The formation energy and Young's modulus of 16 crystals of space group Imm2 were computed in GPAW at the PBE level and are listed here. Of the quantities shown, the mean atomic mass is the one set by the formula alone.

| crystal | formation energy (eV/atom) | mean atomic mass (u) | Young's modulus (GPa) |
|---|---|---|---|
| SiC | 0.3556 | 20 | 317.6 |
| Si2Sn | 0.1216 | 58 | 107.5 |
| Si2Ge3Sn | 0.0536 | 65 | 110.1 |
| AlGaInSb3 | -0.1479 | 96 | 62.9 |
| NaCdAu2Ge2 | -0.1791 | 112 | 42.2 |
| Mg6SiGeSn | -0.1935 | 41 | 90.8 |
| AlGa2Sb2As | -0.2264 | 81 | 78.4 |
| In3AsP2 | -0.2524 | 80 | 75.7 |
| ZnHg2Te3 | -0.2816 | 142 | 41.1 |
| B3P2N | -0.3483 | 18 | 420.5 |
| BeCd2Se2S | -0.6568 | 71 | 60.7 |
| Nb2CS | -0.7068 | 57 | 374.1 |
| MgCd2Se2S | -0.8660 | 73 | 44.3 |
| TaVP2 | -0.8747 | 73 | 280.3 |
| TaNbP2 | -0.9982 | 84 | 284.3 |
| TiNbP2 | -1.0259 | 51 | 222.4 |

As the mean atomic mass increases, the Young's modulus mostly decreases. The tendency fails for TaNbP2 and Mg6SiGeSn. Although TaNbP2 has the higher mean atomic mass, 84 u against 41 u, its Young's modulus of 284.3 GPa is higher than the 90.8 GPa of Mg6SiGeSn.

The highest Young's modulus in the table belongs to B3P2N, at 420.5 GPa, and the lowest to ZnHg2Te3, at 41.1 GPa. Split by whether they contain niobium, the crystals differ in mean Young's modulus: 293.6 GPa for those 3, 133.2 GPa for the others. The mean atomic mass barely differs between Si2Sn (58 u) and Nb2CS (57 u), while the Young's modulus does: 107.5 GPa against 374.1 GPa.